**Crystals that contain sulfur and their formation energy and degree of spin polarisation near the Fermi level**

Calculations with VASP at the PBEsol level have now been completed for 8 crystals that contain sulfur, and the table gives their formation energy and degree of spin polarisation near the Fermi level. The column of mean atomic masses follows from each formula and needs no calculation. Calculations of this kind do not show whether all of these crystals can be made, and some exist only on paper.

```
crystal,structure,formation energy (eV/atom),degree of spin polarisation (%),mean atomic mass (u)
Rb2VCS,P-6m2,0.288,56,53
Cs2CrS2,Ibam,-0.838,100,76
ZnCoSn2S4,P4/mmm,-0.158,72,61
Hf2TiS6,Immm,-1.174,46,66
CaMn2S3,P-3m1,-0.979,40,41
Ba2VGeS6,P-3m1,-1.188,98,59
FePb3S4,Cmmm,-0.321,97,101
VCrS4,Cmmm,-0.665,17,39
```

At 100 %, the degree of spin polarisation near the Fermi level of Cs2CrS2 is the highest in the set, while VCrS4 comes lowest with 17 %. With some exceptions, the crystals whose degree of spin polarisation near the Fermi level is higher also show a higher mean atomic mass. The trend does not hold for Ba2VGeS6 and Hf2TiS6. Although Ba2VGeS6 has the higher degree of spin polarisation near the Fermi level (98 % against 46 %), its mean atomic mass is lower: 59 u against 66 u. With almost equal degrees of spin polarisation near the Fermi level, 98 % for Ba2VGeS6 and 97 % for FePb3S4, the two still differ in mean atomic mass: 59 u against 101 u.